**Crystals of two elements: volume per atom, density of states near the Fermi level and density**

The values of volume per atom, density of states near the Fermi level and density in this table are calculated, not measured. They come from PBE runs in VASP for 9 crystals of two elements. The mean atomic mass needs no calculation. The formula fixes it.

```
crystal    structure  volume per atom (Å³)  DOS within 0.2 eV of the Fermi level (states/eV per atom)  mean atomic mass (u)  density (g/cm³)
CrB4            Pnnm                   7.4                                                       0.09                    19            4.302
Li2Bi    cubic Laves                  21.3                                                       0.52                    74            5.795
Cu2Te          F-43m                  18.6                                                       0.26                    85            7.576
CoGe            C2/m                  13.4                                                       0.57                    66            8.159
ZnCu4           I4/m                  12.4                                                       0.29                    64            8.561
NiCu3         I4/mmm                  11.6                                                       0.46                    62            8.887
Ni3Bi4          C2/m                  21.5                                                       0.49                   145           11.157
TiAu            Pmma                  17.1                                                       0.87                   122           11.891
CuW        CsCl type                  14.0                                                       1.12                   124           14.673
```

CuW has the highest density of states near the Fermi level in the table, at 1.12 states/eV per atom. CrB4 has the lowest, at 0.09 states/eV per atom. A higher density usually goes with a higher density of states near the Fermi level here. This is a tendency, not a strict rule. ZnCu4 and Li2Bi do not fit the tendency. The density is 8.561 g/cm³ for ZnCu4 and 5.795 g/cm³ for Li2Bi. The density of states near the Fermi level is 0.29 states/eV per atom for ZnCu4 and 0.52 states/eV per atom for Li2Bi, so the density of states near the Fermi level of ZnCu4 is lower.